I calculated the formation energy, mean nearest-neighbour distance and band gap of 6 crystals that contain arsenic with r2SCAN, using the unnamed plane-wave code, and the values are collected below.

| crystal | structure | formation energy (eV/atom) | mean nearest-neighbour distance (Å) | band gap (eV) |
|---|---|---|---|---|
| GaIn2As2P5 | R3m | -0.06 | 2.41 | 0.000 |
| In4As2PN | P1 | -0.19 | 2.39 | 0.000 |
| Ga2In2As3P | R3m | -0.40 | 2.49 | 0.390 |
| AlB3As3N | P3m1 | 0.26 | 1.96 | 0.000 |
| ThSc3As4 | Pm-3m | -1.54 | 2.84 | 0.000 |
| SrRhAs | P6_3/mmc | -0.93 | 2.72 | 0.000 |

Of all entries, ThSc3As4 shows the largest mean nearest-neighbour distance, at 2.84 Å, while the smallest mean nearest-neighbour distance belongs to AlB3As3N, at 1.96 Å. Most crystals with a higher formation energy have a smaller mean nearest-neighbour distance. GaIn2As2P5 and In4As2PN go against this. GaIn2As2P5 has the higher formation energy of the two (-0.06 eV/atom against -0.19 eV/atom), but its mean nearest-neighbour distance of 2.41 Å is larger than the 2.39 Å of In4As2PN.